Calculated bulk modulus, degree of spin polarisation near the Fermi level and lattice parameter a of crystals with the half-Heusler structure

The bulk modulus, degree of spin polarisation near the Fermi level and lattice parameter a shown here for 7 crystals with the half-Heusler structure are calculated values. The unnamed code was used, with PBEsol as the method.

```
crystal  bulk modulus (GPa)  degree of spin polarisation (%)  a (Å)
NiMoSi                197.3                            18.69  5.540
MnCuSb                 89.6                            32.69  5.974
VPtSi                 180.6                            58.68  5.680
MnPdSb                111.9                            61.78  6.122
VNiSi                 184.6                            77.69  5.420
FeNiSb                128.5                            78.96  5.762
MnPtSb                130.4                            83.96  6.143
```

Among the listed crystals, the lattice parameter a is largest for MnPtSb, at 6.143 Å, and smallest for VNiSi, at 5.420 Å. A tendency can be seen for the lattice parameter a to be smaller in crystals whose bulk modulus is higher. This does not hold for every pair. MnPtSb has a higher bulk modulus than MnCuSb (130.4 GPa against 89.6 GPa), but a larger lattice parameter a (6.143 Å against 5.974 Å). The 3 crystals that contain manganese have a mean lattice parameter a of 6.080 Å, the others one of 5.601 Å.